### Band gap and maximum zone-centre phonon frequency without LO shift for a set of crystals of space group R3m

Listed here are 7 crystals of space group R3m together with their band gap and maximum zone-centre phonon frequency without LO shift. The calculations used r2SCAN as implemented in VASP.

```
crystal      band gap (eV)  max. phonon at Γ, no LO shift (cm⁻¹)
InTlP2                0.00                                316.73
In2SbAs               0.00                                204.21
AlInSbAs              0.41                                350.19
CrCuS2                0.43                                408.67
Al3Ga2As3P2           1.61                                443.90
AlGaB2N4              3.24                               1161.87
MgS                   4.16                                380.18
```

The mean band gap is 0.14 eV among the 3 crystals that contain indium and 2.36 eV among the others. On the whole, band gap follows maximum zone-centre phonon frequency without LO shift: where the maximum zone-centre phonon frequency without LO shift is higher, the band gap tends to be larger. Compare Al3Ga2As3P2 with MgS. Al3Ga2As3P2 has the higher maximum zone-centre phonon frequency without LO shift, 443.90 cm⁻¹ against 380.18 cm⁻¹, and still its band gap of 1.61 eV is smaller than the 4.16 eV of MgS.